Calculated maximum shift of a host atom and outward shift of the neighbours of oxygen vacancies

Listed below are 8 oxygen vacancies with their maximum shift of a host atom and outward shift of the neighbours. All values were computed with SevenNet-l3i5+D3(BJ) using SevenNet.

| crystal | crystal structure | defect | max. shift of a host atom (Å) | mean outward shift of neighbours (Å) |
|---|---|---|---|---|
| HfO2 | P4_2/nmc | O vacancy, +3% biaxial strain in the (001) plane, cell of 23 atoms | 0.11 | -0.03 |
| SrTiO3 | cubic perovskite | O vacancy, cell of 39 atoms | 0.12 | 0.08 |
| MgZnO2 | Cm | O vacancy (site 5 of 6), cell of 23 atoms | 0.24 | -0.18 |
| Y2Si2O7 | C2/m | O vacancy (site 2 of 3), cell of 32 atoms | 0.31 | -0.31 |
| HfSiO4 | F-43m | O vacancy, cell of 23 atoms | 0.34 | -0.34 |
| Si2GeSnO8 | Immm | O vacancy (next to 1 Ge, 1 Si and 1 Sn), cell of 35 atoms | 0.43 | -0.14 |
| ZnBe2CdO4 | Pm | O vacancy (site 4 of 4), cell of 31 atoms | 0.57 | 0.35 |
| Ta8Ag2O21 | C2/m | O vacancy (site 1 of 8), cell of 30 atoms | 0.63 | -0.29 |

The data show no systematic dependence of outward shift of the neighbours on maximum shift of a host atom. Extremes of maximum shift of a host atom: maximum 0.63 Å (the O vacancy in Ta8Ag2O21), minimum 0.11 Å (the O vacancy in HfO2).